Elastic constant C12, Debye temperature and linear thermal expansion coefficient at 300 K of crystals that contain rubidium

In this experiment 9 crystals that contain rubidium were calculated with PET-OMAD-S in UPET, and their elastic constant C12, Debye temperature and linear thermal expansion coefficient at 300 K are set out below.

```
crystal,structure,C12 (GPa),elastic Debye temperature (K),linear thermal expansion at 300 K (×10⁻⁶/K)
RbCl,CsCl type,8,195,52.77
RbCl,rock salt,6,174,37.40
Rb2Te,antifluorite,8,121,35.52
Rb3VO8,I-42m,22,262,35.42
Rb2HgSnTe4,I-42m,9,122,33.63
Rb2HgO2,I4/mmm,17,172,28.69
RbBiS2,R-3m,19,228,23.36
RbLuS2,R-3m,24,234,19.47
RbLuSe2,R-3m,19,219,16.34
```

The elastic constant C12 ranges from 6 GPa for RbCl (rock salt) to 24 GPa for RbLuS2. On the whole, the elastic constant C12 is higher where the Debye temperature is higher. A departure from this is found for RbCl (CsCl type) and Rb2HgO2. Although the Debye temperature of RbCl (CsCl type) is higher (195 K versus 172 K), its elastic constant C12 is lower (8 GPa versus 17 GPa). RbCl (rock salt) and Rb2HgO2 have almost the same Debye temperature (174 K and 172 K) but a clearly different elastic constant C12 (6 GPa and 17 GPa).